For 9 point defects in crystals that contain bismuth, the maximum gap near the Fermi level, maximum atomic spin moment and change in volume per atom were calculated with PBE+D3(BJ) using VASP 6.6.1. The results are collected in the following table.

```
crystal      crystal structure                      defect  max. gap near the Fermi level (eV)  max. spin moment of an atom (μB)  change in volume (%)
MnBi2Te4                  R-3m  Pb-doped, cell of 28 atoms                               0.482                               4.2                  2.46
Bi3SbTe4Se2                R3m  Mn-doped, cell of 30 atoms                               0.366                               3.8                 -2.49
Bi2Se3                    Pnma                    6.25% Cr                               0.591                               2.9                 -1.21
BiSbTeSe2                  R3m  Ti-doped, cell of 35 atoms                               0.694                               0.6                 -1.42
CuBiSCl2                  Cmcm                      25% Zr                               0.506                               0.5                 -2.29
BiBr3                    P-31m                    5.56% Te                               1.351                               0.4                 -0.16
BiIO                    P4/nmm  Sn-doped, cell of 24 atoms                               0.847                               0.3                 -0.73
BiSBr                     Pnma  Sn-doped, cell of 24 atoms                               1.168                               0.3                 -0.09
BiSCl                     Pnma  Ge-doped, cell of 24 atoms                               1.131                               0.2                 -0.78
```

Across the table, the maximum gap near the Fermi level tends to decrease as the maximum atomic spin moment increases, though not in every case. The tendency does not hold for BiBr3 with 5.56% Te and Ge-doped BiSCl: with 0.4 μB the maximum atomic spin moment of BiBr3 with 5.56% Te is larger than the 0.2 μB of Ge-doped BiSCl, while the maximum gap near the Fermi level of BiBr3 with 5.56% Te, 1.351 eV, is larger than that of Ge-doped BiSCl, 1.131 eV.